**Computed maximum shift of a host atom, density of states near the Fermi level and defect formation energy for hydrogen interstitials**

Listed below are the maximum shift of a host atom, density of states near the Fermi level and defect formation energy of 12 hydrogen interstitials, as calculated with r2SCAN in VASP.

```json
[
  {"crystal": "OsB2", "crystal structure": "Pmmn", "defect": "H interstitial, cell of 25 atoms", "max. shift of a host atom (Å)": 0.03, "DOS within 0.4 eV of the Fermi level (states/eV per atom)": 0.213, "defect formation energy (eV)": 1.905},
  {"crystal": "Ti", "crystal structure": "hcp", "defect": "H interstitial, cell of 37 atoms", "max. shift of a host atom (Å)": 0.04, "DOS within 0.4 eV of the Fermi level (states/eV per atom)": 1.059, "defect formation energy (eV)": -0.511},
  {"crystal": "Cu", "crystal structure": "fcc", "defect": "H interstitial, cell of 28 atoms", "max. shift of a host atom (Å)": 0.04, "DOS within 0.4 eV of the Fermi level (states/eV per atom)": 0.274, "defect formation energy (eV)": 0.483},
  {"crystal": "ZrNb3C2N2", "crystal structure": "P3m1", "defect": "H interstitial, cell of 33 atoms", "max. shift of a host atom (Å)": 0.05, "DOS within 0.4 eV of the Fermi level (states/eV per atom)": 0.337, "defect formation energy (eV)": 0.826},
  {"crystal": "HfB2", "crystal structure": "P6/mmm", "defect": "H interstitial, cell of 25 atoms", "max. shift of a host atom (Å)": 0.06, "DOS within 0.4 eV of the Fermi level (states/eV per atom)": 0.122, "defect formation energy (eV)": 1.870},
  {"crystal": "TiAl3", "crystal structure": "I4/mmm", "defect": "H interstitial, cell of 37 atoms", "max. shift of a host atom (Å)": 0.06, "DOS within 0.4 eV of the Fermi level (states/eV per atom)": 0.370, "defect formation energy (eV)": 0.159},
  {"crystal": "LuAl2", "crystal structure": "cubic Laves", "defect": "H interstitial, cell of 25 atoms", "max. shift of a host atom (Å)": 0.07, "DOS within 0.4 eV of the Fermi level (states/eV per atom)": 0.417, "defect formation energy (eV)": 0.138},
  {"crystal": "TaWN2", "crystal structure": "Pmm2", "defect": "H interstitial, cell of 33 atoms", "max. shift of a host atom (Å)": 0.11, "DOS within 0.4 eV of the Fermi level (states/eV per atom)": 0.379, "defect formation energy (eV)": 1.838},
  {"crystal": "AlRu", "crystal structure": "CsCl type", "defect": "H interstitial, cell of 33 atoms", "max. shift of a host atom (Å)": 0.11, "DOS within 0.4 eV of the Fermi level (states/eV per atom)": 0.651, "defect formation energy (eV)": 0.368},
  {"crystal": "TaWMoSi6", "crystal structure": "Cm", "defect": "H interstitial, cell of 28 atoms", "max. shift of a host atom (Å)": 0.12, "DOS within 0.4 eV of the Fermi level (states/eV per atom)": 0.183, "defect formation energy (eV)": 0.807},
  {"crystal": "BaAlGe", "crystal structure": "P-6m2", "defect": "H interstitial, cell of 25 atoms", "max. shift of a host atom (Å)": 0.21, "DOS within 0.4 eV of the Fermi level (states/eV per atom)": 0.393, "defect formation energy (eV)": -0.807},
  {"crystal": "TiTaMo2Si8", "crystal structure": "C222", "defect": "H interstitial, cell of 25 atoms", "max. shift of a host atom (Å)": 0.24, "DOS within 0.4 eV of the Fermi level (states/eV per atom)": 0.338, "defect formation energy (eV)": 1.246}
]
```

- In most cases, the defect formation energy is lower where the density of states near the Fermi level is higher.
- Counter to the trend, the H interstitial in TaWN2 shows a defect formation energy of 1.838 eV, which is higher than the 0.483 eV found for the H interstitial in Cu, even though the H interstitial in TaWN2 has the higher density of states near the Fermi level (0.379 states/eV per atom against 0.274 states/eV per atom).
- The highest density of states near the Fermi level in the table is found for the H interstitial in Ti (1.059 states/eV per atom), and the lowest density of states near the Fermi level for the H interstitial in HfB2 (0.122 states/eV per atom).

The defects are treated as neutral, and their energies refer to atoms exchanged with the pure elements.